## Crystals that contain platinum: product of resistivity and mean free path, density of states near the Fermi level and basal-plane Drude plasma energy

Calculations with PBE in VASP 6.6.1 gave the product of resistivity and mean free path, density of states near the Fermi level and basal-plane Drude plasma energy shown here. The set covers 6 crystals that contain platinum. The mean atomic mass is not a calculated result. It follows from the formula.

| crystal | structure | resistivity × mean free path (×10⁻¹⁶ Ω m²) | DOS within 0.2 eV of the Fermi level (states/eV per atom) | basal-plane Drude plasma energy (eV) | mean atomic mass (u) |
|---|---|---|---|---|---|
| Al2Cu2Pt | R3m | 9.972 | 0.396 | 6.6 | 75 |
| Pt2Ge3 | P-3m1 | 9.101 | 0.485 | 7.3 | 122 |
| TiPtRuSi2 | I-4m2 | 12.620 | 0.543 | 3.7 | 80 |
| Fe2NiPt | P3m1 | 7.651 | 1.022 | 6.4 | 91 |
| Co2PdPt | I4/mmm | 6.882 | 1.216 | 6.2 | 105 |
| NiPt2Rh | P3m1 | 5.067 | 1.687 | 6.9 | 138 |

In most cases, where the density of states near the Fermi level is higher, the product of resistivity and mean free path is smaller. The trend fails for TiPtRuSi2 against Al2Cu2Pt. Density of states near the Fermi level: 0.543 states/eV per atom and 0.396 states/eV per atom. Product of resistivity and mean free path: 12.620 ×10⁻¹⁶ Ω m² and 9.972 ×10⁻¹⁶ Ω m². The product of resistivity and mean free path of TiPtRuSi2 is larger despite the higher density of states near the Fermi level.